For 14 single layers, the energy above the bulk, electron affinity, mean nearest-neighbour distance and ionisation energy were calculated with rVV10, using the unnamed plane-wave code, and the results are collected in the following table.

| crystal | energy above the bulk (J/m²) | electron affinity (eV) | mean nearest-neighbour distance (Å) | ionisation energy (eV) |
|---|---|---|---|---|
| In2SiS3 | 0.4 | 3.0 | 2.397 | 5.228 |
| SnTe | 0.5 | 3.6 | 2.965 | 4.356 |
| Tl2O | 0.4 | 4.0 | 2.576 | 4.962 |
| WMoTe2S2 | 0.4 | 4.1 | 2.543 | 5.171 |
| Bi4Se3S3 | 0.6 | 4.5 | 2.757 | 5.494 |
| GeSnBi4Te8 | 0.4 | 4.5 | 3.098 | 5.166 |
| Cr2SiGeSe6 | 0.4 | 4.9 | 2.410 | 5.758 |
| NbBr2O | 0.3 | 5.0 | 2.259 | 5.843 |
| GeSnSb4Se8 | 0.4 | 5.0 | 2.855 | 5.459 |
| AgNO2 | 0.6 | 5.3 | 1.484 | 6.504 |
| TiGaCl6 | 0.2 | 5.4 | 2.420 | 5.677 |
| Nb2Sn3S10 | 0.4 | 5.7 | 2.496 | 6.092 |
| CdNiCl4 | 0.3 | 5.8 | 2.482 | 7.198 |
| CoCl2 | 0.3 | 6.1 | 2.456 | 6.581 |

The largest electron affinity in the table is found for CoCl2, at 6.1 eV, and the smallest electron affinity for In2SiS3, at 3.0 eV. The ionisation energy and the electron affinity are seen to rise together in most cases, so that crystals with a higher ionisation energy tend to show a larger electron affinity. Exceptions do occur. For In2SiS3, an ionisation energy of 5.228 eV is found together with an electron affinity of 3.0 eV, and for Tl2O, an ionisation energy of 4.962 eV together with an electron affinity of 4.0 eV. Thus In2SiS3 has the higher ionisation energy, but its electron affinity is smaller. A further exception is given by NbBr2O and TiGaCl6: NbBr2O has the higher ionisation energy (5.843 eV against 5.677 eV), yet its electron affinity of 5.0 eV is smaller than the 5.4 eV found for TiGaCl6. If In2SiS3 is compared with GeSnBi4Te8, the values of ionisation energy, 5.228 eV and 5.166 eV, are seen to be close, while those of electron affinity, 3.0 eV and 4.5 eV, are not.